### Crystals that contain zirconium: calculated formation energy, volume per atom and net spin moment per atom outside the frozen 4f shells

For 10 crystals that contain zirconium, we calculated the formation energy, volume per atom and net spin moment per atom outside the frozen 4f shells with PBE, using VASP 6.6.1. The results are given below.

| crystal | formation energy (eV/atom) | volume per atom (Å³) | net moment per atom, without frozen 4f (μB) |
|---|---|---|---|
| Dy3Zr7Cr3As3 (P-62m) | -0.284 | 21.34 | 0.490 |
| Dy4Zr5Ni2As4 (P4/mbm) | -0.811 | 20.76 | 0.000 |
| Er4Zr5Co2As4 (P4/mbm) | -0.768 | 20.34 | 0.001 |
| PrZrFeGe4 (Cmcm) | -0.515 | 19.45 | 0.233 |
| Tm4Zr5Ni2P4 (P4/mbm) | -0.927 | 19.17 | 0.000 |
| DyZrV2Ga2 (Amm2) | -0.221 | 18.14 | 0.000 |
| Tm2ZrV3Ge6 (Immm) | -0.566 | 17.67 | 0.118 |
| Tb2Zr2Co3P8 (P-4m2) | -0.995 | 16.10 | 0.021 |
| ErZr2V3Si6 (Immm) | -0.623 | 16.08 | 0.028 |
| ErZr2V3B5 (P6_3/mmc) | -0.115 | 14.15 | 0.000 |

No systematic trend connects the net spin moment per atom outside the frozen 4f shells with the volume per atom in the table.